# Ionisation energy, electron affinity and minimum direct gap computed for a set of single layers that contain oxygen

For 7 single layers that contain oxygen, the ionisation energy, electron affinity and minimum direct gap were calculated with r2SCAN+rVV10 using VASP 6.6.1, and the results are given below. The crystal structures had been relaxed with PBE before these calculations.

| crystal | ionisation energy (eV) | electron affinity (eV) | minimum direct gap (eV) |
|---|---|---|---|
| WMoO4 | 6.83 | 5.63 | 1.90 |
| V2Sn3O8 | 5.92 | 3.54 | 2.37 |
| MgSnO2 | 5.37 | 2.83 | 2.64 |
| MgPbO2 | 4.69 | 1.94 | 2.91 |
| MoO3 | 8.90 | 6.69 | 3.12 |
| GeSn3O4 | 5.69 | 2.61 | 3.13 |
| AgPb4ClO4 | 5.91 | 2.74 | 3.23 |

The calculated electron affinity was largest for MoO3 (6.69 eV) and smallest for MgPbO2 (1.94 eV). A larger electron affinity generally went together with a higher ionisation energy. MgSnO2 and GeSn3O4 did not follow this tendency. MgSnO2 had the larger electron affinity of the two (2.83 eV against 2.61 eV), but its ionisation energy of 5.37 eV was lower than the 5.69 eV of GeSn3O4.